## Point defects in crystals that contain molybdenum: change in volume per atom and distance to the site's neighbours

This screening covers 12 point defects in crystals that contain molybdenum. For each crystal, the change in volume per atom and distance to the site's neighbours were computed at the EAM level using LAMMPS.

| crystal | crystal structure | defect | change in volume (%) | mean distance to neighbours (Å) |
|---|---|---|---|---|
| ZrMo2 | cubic Laves | Ni-doped, cell of 24 atoms | -1.05 | 2.6008 |
| TaCo3Ni3Mo | Amm2 | Ti-doped, cell of 32 atoms | 1.74 | 2.6146 |
| NiMo | P4/mmm | 12.5% W, +1.6% biaxial strain in the (001) plane | -0.45 | 2.6577 |
| Mo | bcc | 3.12% Fe | -0.68 | 2.6909 |
| TaMo | Cmmm | 12.5% Fe | -1.63 | 2.7266 |
| WMo2 | I4/mmm | Ta-doped, cell of 27 atoms | 0.42 | 2.7408 |
| TiMo | CsCl type | Zr-doped, cell of 32 atoms | 0.65 | 2.8033 |
| AlPtMo6 | Pm-3 | Au-doped, cell of 32 atoms | 0.47 | 2.8433 |
| TiTaMo6 | P4/mmm | Pb-doped, cell of 32 atoms | 2.37 | 2.8570 |
| TaMo5 | Cmmm | 10% Pb | 7.72 | 2.8649 |
| WMo | CsCl type | 12.5% Pb | 4.95 | 2.8827 |
| W7Mo | Pm-3 | 12.5% Pb | 1.03 | 2.9421 |

Sorting by distance to the site's neighbours roughly sorts the crystals by change in volume per atom as well. Where the distance to the site's neighbours is larger, the change in volume per atom is usually larger. An example against the trend is Ta-doped WMo2. Its distance to the site's neighbours of 2.7408 Å exceeds the 2.6146 Å of Ti-doped TaCo3Ni3Mo. Its change in volume per atom of 0.42 % is nonetheless smaller than that of Ti-doped TaCo3Ni3Mo, which is 1.74 %. Another exception is found for TaMo with 12.5% Fe and NiMo with 12.5% W. The distance to the site's neighbours of TaMo with 12.5% Fe is larger, at 2.7266 Å compared with 2.6577 Å for NiMo with 12.5% W. Yet the change in volume per atom of TaMo with 12.5% Fe is smaller, at -1.63 % compared with -0.45 %.